Calculated density, elastic constant C33 and Young's modulus of crystals that contain scandium

The following table gives density, elastic constant C33 and Young's modulus for 11 crystals that contain scandium. The values were obtained from PET-OMat-S calculations performed with UPET.

```
crystal            density (g/cm³)  C33 (GPa)  Young's modulus (GPa)
Sc3HfRu8 (R3m)                 9.5     302.59                    138
Sc2InBi3 (P-6m2)               7.6      61.40                     11
Y4MgScOs2 (R-3m)               7.4     109.34                     47
LuSc2N3 (P-3m1)                7.0     386.36                    341
Sc3In2N5 (R-3m)                6.0     332.58                    260
ScCo (CsCl type)               5.7     182.60                    140
YSc2GaN4 (I4/mmm)              5.2     344.19                    270
Y2ScAlN4 (R-3m)                5.1     366.42                    246
Sc4GaN5 (R-3m)                 4.7     400.65                    274
Sc3N2 (R-3m)                   3.8     224.62                     96
NaLi6Sc (R-3m)                 1.0      25.75                     11
```

- Among the crystals listed, Sc4GaN5 has the highest elastic constant C33 (400.65 GPa) and NaLi6Sc the lowest (25.75 GPa).
- Crystals with a higher Young's modulus tend to have a higher elastic constant C33 as well.
- LuSc2N3 and Sc4GaN5 run against this tendency. The Young's modulus of LuSc2N3 is higher (341 GPa against 274 GPa), yet its elastic constant C33 is lower (386.36 GPa against 400.65 GPa).
- Separating the table into the 6 crystals that contain nitrogen and the rest gives mean values of elastic constant C33 of 342.47 GPa and 136.34 GPa, respectively.